Using the unnamed code with r2SCAN, the substitution energy and change in volume per atom were calculated for 10 germanium-doped crystals, and the table below gives the values.

| crystal | crystal structure | defect | substitution energy (eV) | change in volume (%) |
|---|---|---|---|---|
| HfSnO4 | P-42_1m | Ge-doped, cell of 24 atoms | 6.206 | -3.3 |
| ThSiS | I4/mmm | Ge-doped, cell of 30 atoms | -0.263 | 0.3 |
| Mg2InSbN4 | Pmn2_1 | Ge-doped, cell of 32 atoms | 0.623 | -1.5 |
| TiTa2Si2 | P4/mbm | Ge-doped, cell of 30 atoms | 0.659 | 0.5 |
| KNbO3 | Amm2 | Ge-doped, cell of 40 atoms | 7.077 | -2.8 |
| GaAlN2 | P3m1 | Ge-doped, cell of 48 atoms | 6.894 | 3.5 |
| AlGa | Pm | Ge-doped, cell of 32 atoms | 0.531 | 0.5 |
| Ti8C5 | R-3m | Ge-doped, cell of 26 atoms | 4.275 | 4.4 |
| Cs2AlAgCl6 | Fm-3m | Ge-doped, cell of 40 atoms | 3.572 | 1.1 |
| InAs | zinc blende | Ge-doped, cell of 32 atoms | 1.512 | -0.3 |

At one end of the range lies Ge-doped KNbO3, with a substitution energy of 7.077 eV. At the other lies Ge-doped ThSiS, with -0.263 eV. As far as this table shows, the change in volume per atom cannot be told from the substitution energy.